# A look at the volume per atom and minimum direct gap of crystals that contain nitrogen

For this comparison I took 13 crystals that contain nitrogen and calculated their volume per atom and minimum direct gap with PBEsol, using VASP 6.6.1.

| crystal | structure | volume per atom (Å³) | minimum direct gap (eV) |
|---|---|---|---|
| Al2GaN3 | Pm | 10.77 | 3.12 |
| ScAlGa2N4 | P-42m | 11.84 | 2.89 |
| KNO2 | Imm2 | 18.42 | 2.56 |
| Al2Ga3N5 | I-4m2 | 11.00 | 2.55 |
| Y3AlN4 | Cm | 15.41 | 1.74 |
| Sc2B3N5 | C2 | 8.65 | 1.72 |
| Sc3Al2InN6 | C2 | 10.50 | 1.70 |
| Sc2GaInN4 | Pm | 13.70 | 1.67 |
| HfGe2N4 | Cc | 11.64 | 1.57 |
| Sc5GaIn2N8 | Cm | 11.35 | 1.02 |
| Y2ScGaN4 | P4mm | 12.59 | 0.27 |
| BaTaNO2 | P4/mmm | 13.74 | 0.22 |
| Sc4AlGaN6 | P4/nmm | 10.55 | 0.19 |

I looked for a link between the minimum direct gap and the volume per atom in these crystals and did not find a clear one. The 7 crystals that contain scandium average 11.31 Å³ in volume per atom. The remaining ones average 13.50 Å³.